Crystals that contain ruthenium and their Poisson's ratio and transverse speed of sound

Each row of the table is one of 12 crystals that contain ruthenium. The columns give the Poisson's ratio and transverse speed of sound. These are results of PBEsol calculations in GPAW 26.7.0.

\begin{tabular}{lrrr}
\hline
crystal & structure & Poisson's ratio & transverse speed of sound (km/s) \\
\hline
IrRu2 & CdI2 type & 0.23 & 3.858 \\
RuSe2 & Pnnm & 0.25 & 3.328 \\
Al2CoRu & Heusler & 0.26 & 4.060 \\
FeRu & P4/mmm & 0.26 & 4.081 \\
PtRu2 & CdI2 type & 0.27 & 3.297 \\
HfRu2Sn & Heusler & 0.27 & 3.019 \\
Cs2RuCl6 & Fm-3m & 0.28 & 1.317 \\
ZnRu2Si & P4/mmm & 0.30 & 3.386 \\
AlNiRhRu & F-43m & 0.32 & 3.078 \\
NiPtRu2 & P-6m2 & 0.34 & 2.722 \\
Ru3Sb & Cu3Au type & 0.37 & 2.489 \\
VRuSi & half-Heusler & 0.41 & 2.409 \\
\hline
\end{tabular}

The highest Poisson's ratio in the table belongs to VRuSi, at 0.41. The lowest belongs to IrRu2, at 0.23. Crystals with a higher transverse speed of sound mostly have a lower Poisson's ratio. Compare NiPtRu2 with Cs2RuCl6. NiPtRu2 has a transverse speed of sound of 2.722 km/s, Cs2RuCl6 one of 1.317 km/s. Still, NiPtRu2 has a higher Poisson's ratio, with 0.34 against 0.28.